Using MACE at the MACE-MPA-0+D3(BJ) level, the outward shift of the neighbours and maximum shift of a host atom were obtained for 9 aluminium vacancies. They are listed below.

| crystal | crystal structure | defect | mean outward shift of neighbours (Å) | max. shift of a host atom (Å) |
|---|---|---|---|---|
| Al4Se3S | P3m1 | Al vacancy (site 2 of 4), cell of 31 atoms | -0.645 | 1.28 |
| Al2SeS | R3m | Al vacancy (next to 1 Al and 3 Se), cell of 27 atoms | -0.684 | 1.16 |
| Al5SbAs3P | Cm | Al vacancy (next to 1 As, 1 P and 2 Sb), cell of 29 atoms | -0.297 | 0.54 |
| Al5AsP4 | R3m | Al vacancy (site 2 of 5), cell of 69 atoms | -0.386 | 0.48 |
| Al3Ga2As2P3 | R3m | Al vacancy (next to 4 As), cell of 29 atoms | -0.344 | 0.48 |
| Al3InN4 | P-43m | Al vacancy, cell of 31 atoms | 0.337 | 0.37 |
| ScAlGa2N4 | P-42m | Al vacancy, cell of 31 atoms | 0.323 | 0.34 |
| Sc2AlGaO6 | R3 | Al vacancy, cell of 39 atoms | 0.223 | 0.26 |
| AlGaIn2P4 | I-4 | Al vacancy, cell of 31 atoms | -0.192 | 0.19 |

The largest outward shift of the neighbours belongs to the Al vacancy in Al3InN4 (0.337 Å) and the smallest to the Al vacancy in Al2SeS (-0.684 Å). Crystals with a larger maximum shift of a host atom mostly have a smaller outward shift of the neighbours. Compare the Al vacancy in Al3InN4 with the Al vacancy in AlGaIn2P4: the maximum shift of a host atom is 0.37 Å and 0.19 Å respectively, so the Al vacancy in Al3InN4 has the larger maximum shift of a host atom, yet its outward shift of the neighbours is larger (0.337 Å against -0.192 Å). The mean outward shift of the neighbours is 0.003 Å over the 4 crystals that contain gallium and -0.335 Å over the remainder.